The table lists the mean nearest-neighbour distance, band gap and work function of 11 films that contain nitrogen. All values come from calculations with r2SCAN in VASP.

```
crystal          crystal structure                   film  mean nearest-neighbour distance (Å)  band gap (eV)  work function (eV)
Ca2N(11-20)                   R-3m                  3.6 Å                                2.200           0.00                 2.0
CaN2(100)                   I4/mmm                  5.3 Å                                1.628           0.00                 2.5
Ti2NbCN2(010)                 Imm2                  4.3 Å                                2.075           0.00                 2.8
Hf2SeN2(10-11)               P-3m1                  5.6 Å                                2.150           0.00                 3.2
Hf2TiCN2(11-20)               P3m1                  9.5 Å                                2.131           0.00                 3.2
NbAlN2(11-20)                 R-3m                  5.8 Å                                1.965           0.00                 3.6
HfTiN2(100)                   C2/m                  4.6 Å                                2.028           0.00                 4.0
TaWN2(100)                    Imm2                  4.3 Å                                2.101           0.00                 4.1
ScAl5N6(010)                  C2/m                  4.4 Å                                2.018           0.00                 4.3
Ta5NbC3N3(010)                Amm2                  4.5 Å                                2.006           0.00                 4.5
Al2SbN(110)                      –  9 Å, N at the surface                                2.153           0.00                 4.8
```

The work function and the mean nearest-neighbour distance show no clear relation in this table. Of all entries, Ca2N(11-20) has the largest mean nearest-neighbour distance (2.200 Å) and CaN2(100) the smallest mean nearest-neighbour distance (1.628 Å).